The following table gives calculated values of Young's modulus and elastic constant C11 for 12 crystals that contain gallium. The calculations were carried out in the unnamed plane-wave code at the PBEsol level. The mean atomic mass is included for comparison. It follows from the formula and is not an outcome of the calculations.

\begin{tabular}{lrrrr}
\hline
crystal & structure & Young's modulus (GPa) & mean atomic mass (u) & C11 (GPa) \\
\hline
GaRe3 & Pm-3n & 272.4 & 157.1 & 533.17 \\
TiGaRu2 & P4/mmm & 261.1 & 79.9 & 352.29 \\
LuGaO3 & R3 & 175.9 & 58.5 & 309.66 \\
LaSc2GaO6 & R3 & 184.2 & 39.5 & 294.51 \\
LuGa2InO6 & P-3m1 & 204.3 & 52.5 & 273.20 \\
La2GaInO6 & R3 & 97.3 & 55.8 & 220.59 \\
GaIn5P6 & P31m & 88.3 & 69.1 & 118.52 \\
AlGa4Sb5 & I-4m2 & 77.4 & 91.5 & 98.74 \\
Ga2SiS & I-42d & 93.7 & 49.9 & 98.51 \\
GaIn2Sb2P & I-4m2 & 68.2 & 95.6 & 92.17 \\
BaMgGa3 & I-4m2 & 80.6 & 74.2 & 77.39 \\
GaHgSbTe & R3m & 54.5 & 129.9 & 73.82 \\
\hline
\end{tabular}

A general tendency emerges from the data, in that a higher elastic constant C11 is usually found in crystals with a higher Young's modulus. One pair that departs from this trend is LuGa2InO6 and LuGaO3. Although the Young's modulus of LuGa2InO6 is higher (204.3 GPa compared with 175.9 GPa), its elastic constant C11 of 273.20 GPa is lower than the 309.66 GPa found for LuGaO3. The Young's modulus spans a range from 54.5 GPa for GaHgSbTe up to 272.4 GPa for GaRe3. The 3 crystals that contain antimony have a mean Young's modulus of 66.7 GPa, while the remaining crystals average 162.0 GPa.